# Calculated density of states near the Fermi level and volume per atom of crystals of two elements

For 16 crystals of two elements, the table gives the density of states near the Fermi level and volume per atom, all calculated in SIESTA at the PBEsol level.

| crystal | structure | DOS within 0.2 eV of the Fermi level (states/eV per atom) | volume per atom (Å³) |
|---|---|---|---|
| Si3C | P-4m2 | 0.143 | 14.71 |
| SiC | Cm | 0.161 | 11.13 |
| K2Au3 | Immm | 0.201 | 26.10 |
| AuCl | rock salt | 0.254 | 20.30 |
| TaC | zinc blende | 0.360 | 13.76 |
| Al5Co | P2/m | 0.384 | 14.37 |
| Al2Ni | C2/m | 0.426 | 13.33 |
| TiAl2 | Cmmm | 0.439 | 15.62 |
| HgSe | rock salt | 0.485 | 22.81 |
| NbC | zinc blende | 0.501 | 13.93 |
| Zr2N | rutile | 0.502 | 15.81 |
| LaS | rock salt | 0.538 | 24.73 |
| Ni3N | P6_322 | 0.615 | 9.58 |
| PtMo | WC type | 0.757 | 15.02 |
| ScTe | NiAs type | 0.795 | 24.75 |
| FeNi | CsCl type | 1.580 | 11.12 |

The density of states near the Fermi level ranges from 0.143 states/eV per atom for Si3C up to 1.580 states/eV per atom for FeNi. Sorting by density of states near the Fermi level doesn't bring the volume per atom into any clear order here. The mean density of states near the Fermi level is 0.874 states/eV per atom across the 3 crystals that contain nickel, compared with 0.425 states/eV per atom across the others.